## Band gaps of crystals that contain indium

The band gaps of 8 crystals that contain indium follow. They were calculated with FLEUR, using WC. The geometries come from an earlier relaxation with PBEsol. The mean atomic mass is not a calculated result. It follows from the formula.

```
crystal             band gap (eV)  mean atomic mass (u)
Al4InN5 (R-3m)                2.9                  29.3
Sc3InN4 (Pm-3m)               0.4                  38.2
Y2Sc2AlInN6 (P2/m)            0.7                  41.1
YSc3In2N6 (Pmm2)              1.0                  44.8
ScIn2N3 (P3m1)                0.7                  52.8
LuIn3C3 (P6_3/mmc)            0.3                  79.4
InNi (CsCl type)              0.0                  86.8
SrIn3 (P6_3/mmc)              0.0                 108.0
```

The band gap and the mean atomic mass tend to move in opposite directions. A larger band gap usually comes with a lower mean atomic mass. Compare YSc3In2N6 and Sc3InN4. The band gap of YSc3In2N6 is larger: 1.0 eV against 0.4 eV. But its mean atomic mass is higher: 44.8 u against 38.2 u. Crystals that contain nitrogen: 5 entries, mean band gap 1.1 eV. All others: mean band gap 0.1 eV.